We calculate the band gap, lattice parameter c and bulk modulus of 7 crystals of space group I-42d that contain tellurium with PBEsol, using the unnamed plane-wave code, and collect the values in the table below.

| crystal | band gap (eV) | c (Å) | bulk modulus (GPa) |
|---|---|---|---|
| MgCdTe2 | 1.50 | 12.948 | 38.5 |
| HgCdTe2 | 0.00 | 13.011 | 41.6 |
| LiGaTe2 | 1.69 | 11.767 | 29.5 |
| In2GeTe | 0.00 | 12.765 | 41.8 |
| InAuTe2 | 0.00 | 12.797 | 50.4 |
| GaCuTe2 | 0.34 | 11.955 | 56.3 |
| MgHgTe2 | 0.78 | 13.011 | 38.6 |

The bulk modulus and the band gap largely run against each other: a higher bulk modulus usually comes with a smaller band gap. An exception is GaCuTe2: its bulk modulus of 56.3 GPa is higher than that of HgCdTe2 (41.6 GPa), while its band gap of 0.34 eV is larger than that of HgCdTe2 (0.00 eV). Although MgCdTe2 and MgHgTe2 share almost the same bulk modulus (38.5 GPa and 38.6 GPa), their band gap is clearly different, 1.50 eV and 0.78 eV.